We calculated the minimum direct gap, effective hole mass, maximum zone-centre phonon frequency without LO shift and formation energy of 7 crystals of three elements with LDA, using SIESTA, and collect the results here.

| crystal | minimum direct gap (eV) | hole mass (mₑ) | max. phonon at Γ, no LO shift (cm⁻¹) | formation energy (eV/atom) |
|---|---|---|---|---|
| HfPtGe (half-Heusler) | 1.7 | 0.4 | 195.66 | -1.0041 |
| InSbS3 (R3m) | 0.7 | 0.5 | 291.70 | -0.5442 |
| Be2PI (P3m1) | 3.0 | 0.5 | 710.53 | -0.2374 |
| Sc4InN5 (C2/m) | 1.3 | 0.5 | 610.99 | -2.0837 |
| CuAgCl2 (P3m1) | 0.6 | 0.9 | 290.77 | -0.5074 |
| SiCO4 (P321) | 6.2 | 1.5 | 1395.91 | -1.9971 |
| HfGeO4 (Cmmm) | 1.4 | 1.6 | 819.84 | -2.8991 |

Of all the crystals listed, SiCO4 has the highest maximum zone-centre phonon frequency without LO shift (1395.91 cm⁻¹) and HfPtGe the lowest (195.66 cm⁻¹). On the whole, a larger effective hole mass goes with a higher maximum zone-centre phonon frequency without LO shift, but not in every case. The trend does not hold for CuAgCl2 and Be2PI. With 0.9 mₑ against 0.5 mₑ, CuAgCl2 has the larger effective hole mass, and still its maximum zone-centre phonon frequency without LO shift, at 290.77 cm⁻¹, is lower than that of Be2PI, at 710.53 cm⁻¹.